### Net spin moments per atom of crystals that contain strontium

The table below collects the net spin moments per atom for 8 crystals that contain strontium, computed with PBE in VASP 6.6.1. Before any of these calculations, the crystal structures had been relaxed with PBEsol, which is another method. Keep in mind that the mean atomic mass is not an output of the calculations, because the formula fixes it.

```
crystal             structure  net moment per atom (μB)  mean atomic mass (u)
SrCaVO4                  I4mm                     0.120                  34.7
Sr3ZrTiRuO9              P3m1                     0.134                  43.1
SrRuO3       cubic perovskite                     0.362                  47.3
SrRuO3                   Pnma                     0.391                  47.3
SrRuO3                 I4/mcm                     0.356                  47.3
BaSrRu2O6               Fm-3m                     0.322                  52.3
SrRu2PbO6               I-42m                     0.323                  59.3
Sr2IrS2O2              I4/mmm                     0.124                  66.2
```

Knowing the mean atomic mass of one of these crystals wouldn't let us guess its net spin moment per atom with any confidence. Nothing in the table has a net spin moment per atom above that of SrRuO3 (Pnma), 0.391 μB, or below that of SrCaVO4, 0.120 μB.